### Comparison of band gap and mean nearest-neighbour distance across films that contain oxygen

The table below lists the band gap and mean nearest-neighbour distance of 13 films that contain oxygen, all calculated with PBE in VASP.

| crystal | crystal structure | film | band gap (eV) | mean nearest-neighbour distance (Å) |
|---|---|---|---|---|
| Rb2O(10-11) | R-3m | 18.2 Å | 0.27 | 2.7441 |
| HfWO4(010) | Cmmm | 7.0 Å | 0.00 | 1.9802 |
| NbWO4(010) | – | 11 Å, O at the surface | 0.00 | 1.9756 |
| VWO4(010) | Cmmm | 6.9 Å | 0.00 | 1.9369 |
| RhRuO4(001) | P2_1/c | 10.3 Å | 0.00 | 1.9238 |
| Ga3InO6(100) | – | 12 Å, In at the surface | 2.00 | 1.9003 |
| LiCuO(110) | I4/mmm | 12.0 Å | 1.60 | 1.8952 |
| TiVO4(010) | Cmmm | 9.9 Å | 0.00 | 1.8936 |
| BaO2(001) | I4/mmm | 6.9 Å | 2.58 | 1.8928 |
| Nb2O5(100) | C2/m | 19.5 Å | 1.30 | 1.8650 |
| GeO2(010) | Pbcn | 5.4 Å | 1.54 | 1.8337 |
| TiO2(001) | Pbcn | 4.9 Å | 2.50 | 1.8066 |
| SiO2(001) | P4_12_12 | 12.4 Å | 3.68 | 1.6040 |

The mean nearest-neighbour distance is largest for Rb2O(10-11) and smallest for SiO2(001), at 2.7441 Å and 1.6040 Å respectively. A larger mean nearest-neighbour distance tends to go with a smaller band gap, although not in every case. This does not hold for Rb2O(10-11) and VWO4(010). The mean nearest-neighbour distance of Rb2O(10-11) is larger (2.7441 Å against 1.9369 Å), but its band gap of 0.27 eV is larger than the 0.00 eV of VWO4(010). Likewise, Ga3InO6(100) and Nb2O5(100) do not follow the trend. The mean nearest-neighbour distance of Ga3InO6(100) is larger, at 1.9003 Å against 1.8650 Å for Nb2O5(100), yet the band gap of Ga3InO6(100), 2.00 eV, is larger than that of Nb2O5(100), 1.30 eV.